The table below lists the volume per atom and Debye temperature of 13 crystals of three elements, all calculated with SevenNet-l3i5+D3(BJ) in SevenNet 0.13.0.

```json
[
  {"crystal": "TaNbN2", "structure": "Imm2", "volume per atom (Å³)": 10.7, "elastic Debye temperature (K)": 557.2},
  {"crystal": "TiSnO3", "structure": "P4mm", "volume per atom (Å³)": 13.3, "elastic Debye temperature (K)": 367.8},
  {"crystal": "Al3In2P5", "structure": "R3m", "volume per atom (Å³)": 22.1, "elastic Debye temperature (K)": 370.1},
  {"crystal": "Cs3MgCl5", "structure": "I4/mcm", "volume per atom (Å³)": 34.7, "elastic Debye temperature (K)": 155.0},
  {"crystal": "Mg3ZnF8", "structure": "Immm", "volume per atom (Å³)": 11.3, "elastic Debye temperature (K)": 533.6},
  {"crystal": "Zr3Hf2O10", "structure": "R-3m", "volume per atom (Å³)": 11.0, "elastic Debye temperature (K)": 524.8},
  {"crystal": "ZnGeN2", "structure": "R3m", "volume per atom (Å³)": 11.7, "elastic Debye temperature (K)": 514.7},
  {"crystal": "ZnSiO3", "structure": "Cm", "volume per atom (Å³)": 10.0, "elastic Debye temperature (K)": 497.3},
  {"crystal": "AlInP2", "structure": "I-42d", "volume per atom (Å³)": 22.8, "elastic Debye temperature (K)": 361.4},
  {"crystal": "ZrHf3O8", "structure": "P1", "volume per atom (Å³)": 11.6, "elastic Debye temperature (K)": 466.8},
  {"crystal": "AlInO3", "structure": "R3m", "volume per atom (Å³)": 11.1, "elastic Debye temperature (K)": 567.7},
  {"crystal": "TiGe2O6", "structure": "C2", "volume per atom (Å³)": 15.1, "elastic Debye temperature (K)": 281.9},
  {"crystal": "Mg4TeSe3", "structure": "Cm", "volume per atom (Å³)": 27.5, "elastic Debye temperature (K)": 236.4}
]
```

AlInO3 has the highest Debye temperature in the table, 567.7 K, and Cs3MgCl5 the lowest Debye temperature, 155.0 K. Where the Debye temperature is higher, the volume per atom is usually smaller. The trend is not without exceptions. The Debye temperature of Mg3ZnF8 is higher than that of ZnSiO3, 533.6 K compared with 497.3 K, but the volume per atom of Mg3ZnF8 is larger: 11.3 Å³ against 10.0 Å³.